Each of the 10 crystals that contain carbon below is given with its elastic constant C33 and elastic constant C13. These were calculated with PET-OMat-S in UPET.

```
crystal	C33 (GPa)	C13 (GPa)
Ta2Mo4CN5 (P3m1)	712	220
AlW6SiC4 (P-6m2)	363	209
TaWCN (P-6)	657	168
TaVC2 (I4_1/amd)	597	139
HfNbCN (I4_1md)	473	118
Hf4Al2CN (P-3m1)	249	91
Mn6AlAgC2 (P4/mmm)	254	81
Mn6ZnGeC2 (P4/mmm)	262	60
ZrTiCrC (P-6m2)	204	59
GePb4C3 (P-4m2)	86	50
```

- A higher elastic constant C13 goes with a higher elastic constant C33 in most cases here.
- One exception is AlW6SiC4 against TaVC2. AlW6SiC4 has the higher elastic constant C13 (209 GPa against 139 GPa), but its elastic constant C33 is lower: 363 GPa against 597 GPa.
- Of these crystals, 3 contain tantalum. Their mean elastic constant C13 is 176 GPa, against 95 GPa for the others.

Such calculations leave open whether the crystals can be made. Some of them have not gone beyond paper.